The table lists the mean nearest-neighbour distance, density and minimum direct gap of 12 crystals that contain magnesium, calculated with PBE in VASP 6.6.1. The results do not indicate which of these crystals can actually be made. Some of them have so far only been proposed on paper.

| crystal | structure | mean nearest-neighbour distance (Å) | density (g/cm³) | minimum direct gap (eV) |
|---|---|---|---|---|
| MgHgTeSe | P3m1 | 2.719 | 5.612 | 0.240 |
| MgHgSe2 | P-4m2 | 2.628 | 5.526 | 0.555 |
| Mg2Cd3Hg3S8 | P222 | 2.513 | 5.043 | 0.883 |
| MgPb2Te2Se | I4mm | 2.968 | 6.922 | 0.910 |
| MgCdSn2O4 | Pm | 2.099 | 5.216 | 1.241 |
| MgSe | R3m | 2.594 | 3.188 | 2.545 |
| MgAlInO4 | R3m | 1.960 | 4.739 | 2.684 |
| MgSeO4 | Cmcm | 1.730 | 3.637 | 2.994 |
| Mg4HfSnO8 | P2/m | 2.049 | 5.380 | 3.348 |
| Mg4NbAlO8 | I-4 | 1.863 | 3.175 | 3.552 |
| MgHfAl2O6 | R32 | 1.921 | 6.093 | 3.760 |
| MgZnF4 | P-42_1m | 2.023 | 3.899 | 4.982 |

The largest minimum direct gap in the table belongs to MgZnF4, at 4.982 eV. The smallest minimum direct gap belongs to MgHgTeSe, at 0.240 eV. Across the table, the mean nearest-neighbour distance generally falls as the minimum direct gap rises. The tendency does not hold for MgZnF4 and MgSeO4. The minimum direct gap of MgZnF4 is larger, 4.982 eV against 2.994 eV, but its mean nearest-neighbour distance, 2.023 Å, is larger than that of MgSeO4, 1.730 Å. Likewise, MgPb2Te2Se has a larger minimum direct gap than MgHgSe2 (0.910 eV and 0.555 eV, respectively), while the mean nearest-neighbour distance of MgPb2Te2Se (2.968 Å) is larger than that of MgHgSe2 (2.628 Å). Averaged over the 3 crystals that contain mercury, the minimum direct gap is 0.559 eV, against 2.891 eV for the rest.